Calculated elastic constant C44 and bulk modulus of crystals of two elements

The table below gives the elastic constant C44 and bulk modulus of 12 crystals of two elements. All values were obtained from PET-OMAD-S calculations carried out in UPET.

| crystal | C44 (GPa) | bulk modulus (GPa) |
|---|---|---|
| CoGe (P2_13) | 93 | 174 |
| Ta3Sb (Pm-3n) | 74 | 188 |
| RuTe2 (Pa-3) | 60 | 111 |
| SiGe (zinc blende) | 58 | 77 |
| CuAu3 (Cu3Au type) | 42 | 156 |
| LuHg (CsCl type) | 38 | 75 |
| Nb3Au (Pm-3n) | 37 | 178 |
| Si7Sn5 (P3m1) | 19 | 60 |
| LuTl3 (Cu3Au type) | 18 | 45 |
| LiBi (P4/mmm) | 10 | 38 |
| PdGe2 (fluorite) | 4 | 107 |
| RbO2 (I4/mmm) | 1 | 28 |

At 93 GPa, the elastic constant C44 of CoGe is the highest in the set. The lowest value, 1 GPa, belongs to RbO2. The elastic constant C44 and the bulk modulus broadly increase together across the table. The comparison of RuTe2 with Nb3Au runs counter to this trend. Although RuTe2 has the higher elastic constant C44 of the two (60 GPa against 37 GPa), its bulk modulus is lower (111 GPa against 178 GPa).